Gap between filled and empty levels, change in volume per atom and distance to the site's neighbours of point defects in crystals that contain potassium

For 6 point defects in crystals that contain potassium, the gap between filled and empty levels, change in volume per atom and distance to the site's neighbours were calculated with PBE, using the unnamed code. The results are given in the following table.

| crystal | crystal structure | defect | gap between filled and empty levels (eV) | change in volume (%) | mean distance to neighbours (Å) |
|---|---|---|---|---|---|
| KCaCO3F | P-6m2 | Na-doped, cell of 28 atoms | 4.34 | -2.36 | 2.8039 |
| K2Al2Sb2O7 | P-3m1 | Si-doped, cell of 26 atoms | 1.22 | -1.56 | 1.6690 |
| KCrP2S7 | C2 | 4.76% As | 0.80 | 0.62 | 2.2864 |
| KSbO3 | R-3 | Mo-doped, cell of 40 atoms | 0.37 | -0.20 | 1.9817 |
| K2MnS2 | Ibam | 25% As | 0.00 | 2.75 | 2.4713 |
| KZnF3 | cubic perovskite | Cu-doped, cell of 40 atoms | 0.00 | -0.26 | 2.0650 |

The 3 crystals that contain oxygen have a mean gap between filled and empty levels of 1.98 eV. The others have a mean of 0.27 eV. The data indicate that a smaller gap between filled and empty levels is usually found alongside a larger change in volume per atom. An exception is found in KCrP2S7 with 4.76% As and Cu-doped KZnF3: the change in volume per atom of KCrP2S7 with 4.76% As is larger (0.62 % against -0.26 %), but its gap between filled and empty levels of 0.80 eV is larger than the 0.00 eV of Cu-doped KZnF3.